A table of substitution energy and distance to the site's neighbours for scandium-doped crystals

In this example we look at 7 scandium-doped crystals. For each of them the table gives the substitution energy and distance to the site's neighbours, all calculated with PBE using the unnamed plane-wave code.

```
crystal	crystal structure	defect	substitution energy (eV)	mean distance to neighbours (Å)
ZrHf	WC type	Sc-doped, cell of 36 atoms	-0.12	3.1909
Zr2HfTiSi4	Pm	Sc-doped, cell of 32 atoms	0.28	2.7287
Y2O3	P-3m1	Sc-doped, cell of 45 atoms	0.33	2.3855
BaZrO3	I4/mcm	Sc-doped, cell of 30 atoms	2.39	2.1260
HfN	rock salt	Sc-doped, cell of 54 atoms	-0.89	2.2727
TaS2	–	Sc-doped, sheet, cell of 36 atoms	-1.02	2.6401
ZrHfN2	P-1	Sc-doped, cell of 32 atoms	-0.68	2.2748
```

Reading down the column, we find that the distance to the site's neighbours is largest for Sc-doped ZrHf, at 3.1909 Å, and smallest for Sc-doped BaZrO3, at 2.1260 Å. Knowing the substitution energy of a crystal in this table does not tell us much about its distance to the site's neighbours, since the two show no clear relation here.

All defects here are neutral, and their energies refer to atoms exchanged with the pure elements.